Computed maximum atomic spin moment and gap between filled and empty levels of selected point defects in crystals that contain zirconium

We report calculated maximum atomic spin moment and gap between filled and empty levels for 12 point defects in crystals that contain zirconium. Calculations used SCAN in VASP 6.6.1. Crystal structures were relaxed beforehand with r2SCAN.

```
crystal	crystal structure	defect	max. spin moment of an atom (μB)	gap between filled and empty levels (eV)
ZrGeO4	I4_1/a	Sc-doped, cell of 24 atoms	0.084	0.000
ZrHfO4	I4_1/a	Y-doped, cell of 24 atoms	0.118	0.000
Zr3HfO8	Pmm2	Y-doped, cell of 24 atoms	0.134	0.000
ZrSiC2	P3m1	C vacancy (next to 4 Zr), cell of 31 atoms	0.227	0.000
Zr2HfTiO8	Cmmm	P-doped, cell of 24 atoms	0.338	0.862
ZrHf3O8	I-42m	Cu-doped, cell of 24 atoms	0.427	0.286
Zr2SiGeO8	I-4	Zr vacancy (site 2 of 2), cell of 23 atoms	0.651	0.278
ZrSi3O8	Cmmm	Si vacancy (site 2 of 2), cell of 23 atoms	0.652	0.000
ZrO2	P4_2/nmc	Ta-doped, cell of 24 atoms	0.694	0.100
Zr3GeO8	I-42m	Zr vacancy (4-fold site), cell of 23 atoms	0.696	0.966
Li2ZrTeO6	R3	Te vacancy, cell of 39 atoms	0.736	1.121
ZrHfTi2O8	Cmm2	25% V	0.971	0.728
```

For Ta-doped ZrO2 and the Zr vacancy in Zr3GeO8, maximum atomic spin moment agrees closely (0.694 μB against 0.696 μB), but gap between filled and empty levels does not (0.100 eV against 0.966 eV). Crystals with a larger maximum atomic spin moment tend to have a larger gap between filled and empty levels. Compared with P-doped Zr2HfTiO8, Ta-doped ZrO2 has a larger maximum atomic spin moment (0.694 μB against 0.338 μB), while its gap between filled and empty levels is smaller (0.100 eV against 0.862 eV).